We calculated the band gap, entropy at 298 K, mean nearest-neighbour distance and transverse speed of sound of 9 crystals of space group P-43m that contain antimony with PBEsol in VASP and list the results below.

```
crystal      band gap (eV)  entropy at 298 K (J/(K·mol of atoms))  mean nearest-neighbour distance (Å)  transverse speed of sound (km/s)
Ta3NbRu4Sb4          0.469                                     32                                2.650                               2.6
Al4SbP3              0.434                                     24                                2.424                               3.7
Al3GaSb4             0.417                                     35                                2.661                               2.5
LuY3Ni4Sb4           0.266                                     34                                2.700                               2.8
NbV3Fe4Sb4           0.198                                     27                                2.490                               2.8
In4SbN3              0.000                                     31                                2.293                               1.9
Mg4Ni3AgSb4          0.000                                     33                                2.627                               2.7
Mg4AgAu3Sb4          0.000                                     40                                2.775                               1.8
GaIn3Sb4             0.000                                     43                                2.731                               2.0
```

Crystals with a higher entropy at 298 K tend to have a larger mean nearest-neighbour distance as well. Al3GaSb4 is an exception: its entropy at 298 K is higher than that of LuY3Ni4Sb4 (35 J/(K·mol of atoms) against 34 J/(K·mol of atoms)), yet its mean nearest-neighbour distance is smaller (2.661 Å against 2.700 Å).